This table gathers calculated values of change in volume per atom, distance to the site's neighbours and substitution energy for 10 point defects in crystals that contain silicon. The calculations used SevenNet-0 and were run in SevenNet 0.13.0.

```
crystal	crystal structure	defect	change in volume (%)	mean distance to neighbours (Å)	substitution energy (eV)
Y2Al3SiSn	Cm	As-doped, cell of 28 atoms	-1.61	2.849	-0.95
Co2Si	Pnma	Ni-doped, cell of 24 atoms	0.20	2.527	-0.23
Si5GeN8	I-4	Ce-doped, cell of 28 atoms	6.19	2.211	0.04
Hf3Si2	P4/mbm	Ge-doped, cell of 30 atoms	0.41	2.779	0.26
HfTiW2Si4	Pm	Ge-doped, cell of 32 atoms	0.56	2.683	0.36
MoSiGe	I4mm	W-doped, cell of 27 atoms	0.05	2.676	0.48
SiSn	P3m1	Bi-doped, cell of 24 atoms	1.29	2.709	0.74
Si2Ge	Cm	B-doped, cell of 24 atoms	-2.96	2.153	0.84
SiC	P6_3mc	B-doped, cell of 32 atoms	1.45	2.001	1.61
Si3N4	P6_3/m	C-doped, cell of 28 atoms	1.08	1.753	3.63
```

At the two ends of the substitution energy range sit C-doped Si3N4, with 3.63 eV, and As-doped Y2Al3SiSn, with −0.95 eV. Crystals with a higher substitution energy tend to have a smaller distance to the site's neighbours. Compare Bi-doped SiSn and Ce-doped Si5GeN8: the substitution energy is higher for Bi-doped SiSn (0.74 eV against 0.04 eV), while the distance to the site's neighbours of Bi-doped SiSn is larger (2.709 Å against 2.211 Å).

The defects are neutral, and their energies refer to atoms exchanged with the pure elements.